The following table holds calculated values. It gives the band gaps for 19 crystals with the zinc-blende structure. The calculations used LDA in FLEUR MaX-R8.1. The crystal structures had been relaxed beforehand with a different method, r2SCAN. The column for mean atomic mass needs no calculation. It is taken from the chemical formula.

<table>
<tr><th>crystal</th><th>mean atomic mass (u)</th><th>band gap (eV)</th></tr>
<tr><td>TaN</td><td>97.48</td><td>0.0</td></tr>
<tr><td>ZnTe</td><td>96.49</td><td>1.0</td></tr>
<tr><td>GeSn</td><td>95.67</td><td>0.0</td></tr>
<tr><td>MnTe</td><td>91.27</td><td>0.0</td></tr>
<tr><td>RhGe</td><td>87.77</td><td>0.0</td></tr>
<tr><td>YSe</td><td>83.94</td><td>0.0</td></tr>
<tr><td>InP</td><td>72.90</td><td>0.4</td></tr>
<tr><td>GaAs</td><td>72.32</td><td>0.2</td></tr>
<tr><td>CdS</td><td>72.23</td><td>0.8</td></tr>
<tr><td>ZnSe</td><td>72.18</td><td>1.0</td></tr>
<tr><td>InN</td><td>64.41</td><td>0.0</td></tr>
<tr><td>GaP</td><td>50.35</td><td>1.4</td></tr>
<tr><td>ZnS</td><td>48.72</td><td>1.9</td></tr>
<tr><td>CuS</td><td>47.80</td><td>0.0</td></tr>
<tr><td>BeSe</td><td>43.99</td><td>2.5</td></tr>
<tr><td>GeC</td><td>42.32</td><td>1.6</td></tr>
<tr><td>ScN</td><td>29.48</td><td>2.3</td></tr>
<tr><td>MgO</td><td>20.15</td><td>3.5</td></tr>
<tr><td>SiC</td><td>20.05</td><td>1.3</td></tr>
</table>

In most cases, the crystal with the larger band gap has the lower mean atomic mass. ZnTe and InN form an exception. ZnTe has the larger band gap of the two, with 1.0 eV against 0.0 eV. Its mean atomic mass, however, is higher, with 96.49 u against 64.41 u. The tendency also fails for InP and CuS. Here InP has a larger band gap (0.4 eV versus 0.0 eV). Its mean atomic mass, however, is higher (72.90 u versus 47.80 u).